**Surface energy and mean nearest-neighbour distance of films with (100) faces**

Below are 15 films with (100) faces. For each, the table gives surface energy and mean nearest-neighbour distance as calculated with PET-OMAD-S in UPET.

| crystal | crystal structure | film | surface energy (J/m²) | mean nearest-neighbour distance (Å) |
|---|---|---|---|---|
| RbGeCl3(100) | P2_1/m | 5.5 Å | 0.1 | 2.502 |
| CdSb2(100) | Pna2_1 | 17.0 Å | 0.2 | 2.787 |
| MgZn2Te2Se(100) | Imm2 | 8.5 Å | 0.3 | 2.525 |
| CdSO4(100) | Pmn2_1 | 6.5 Å | 0.4 | 1.607 |
| Al6Sb2AsP3(100) | C2 | 18.4 Å | 0.7 | 2.422 |
| TaNbO5(100) | Pmn2_1 | 9.6 Å | 0.8 | 1.881 |
| BaZrS3(100) | Pnma | 3.5 Å | 0.9 | 2.564 |
| LaIrGe3(100) | I4mm | 8.8 Å | 1.0 | 2.566 |
| Ag8Au(100) | I4/mmm | 12.9 Å | 1.2 | 2.808 |
| LaRuSi3(100) | I4mm | 4.3 Å | 1.3 | 2.503 |
| Pt4SiGe(100) | C2/m | 10.0 Å | 1.4 | 2.404 |
| ZrHfAu4(100) | C2/m | 4.4 Å | 1.5 | 2.860 |
| PtSi(100) | Pnma | 13.9 Å | 1.6 | 2.396 |
| Ti2SiGe3(100) | C2 | 6.4 Å | 1.7 | 2.558 |
| HfMoSi(100) | Pnma | 10.4 Å | 3.0 | 2.551 |

The largest mean nearest-neighbour distance is that of ZrHfAu4(100), at 2.860 Å. The smallest mean nearest-neighbour distance is that of CdSO4(100), at 1.607 Å. In this table, mean nearest-neighbour distance and surface energy show no clear relation. Similar mean nearest-neighbour distance does not mean similar surface energy here. BaZrS3(100) and HfMoSi(100) have 2.564 Å and 2.551 Å, but 0.9 J/m² and 3.0 J/m².